# Defect formation energy and density of states near the Fermi level across point defects in crystals that contain lutetium

For 7 point defects in crystals that contain lutetium we calculated the defect formation energy and density of states near the Fermi level with PBE in GPAW 26.7.0, and the results are gathered in the table below.

| crystal | crystal structure | defect | defect formation energy (eV) | DOS within 0.4 eV of the Fermi level (states/eV per atom) |
|---|---|---|---|---|
| LuH2 | fluorite | H vacancy, cell of 23 atoms | 0.29 | 0.234 |
| LaLuPt2Bi2 | R3m | Bi vacancy (10-fold site), cell of 23 atoms | 2.71 | 0.236 |
| Li2LuIn | Heusler | Lu vacancy, cell of 31 atoms | 0.26 | 0.331 |
| LuAl8Cu4 | I4/mmm | Al-on-Cu antisite, cell of 26 atoms | 1.27 | 0.339 |
| LuInAu2 | Heusler | Lu-on-In antisite, cell of 32 atoms | -0.89 | 0.389 |
| LuSi2 | P6/mmm | Lu vacancy, cell of 35 atoms | 1.30 | 0.468 |
| LuAu | CsCl type | Lu vacancy, cell of 31 atoms | 0.38 | 0.557 |

The highest density of states near the Fermi level in the table belongs to the Lu vacancy in LuAu (0.557 states/eV per atom), and the lowest to the H vacancy in LuH2 (0.234 states/eV per atom). We could not find any clear connection between the defect formation energy and the density of states near the Fermi level in these crystals.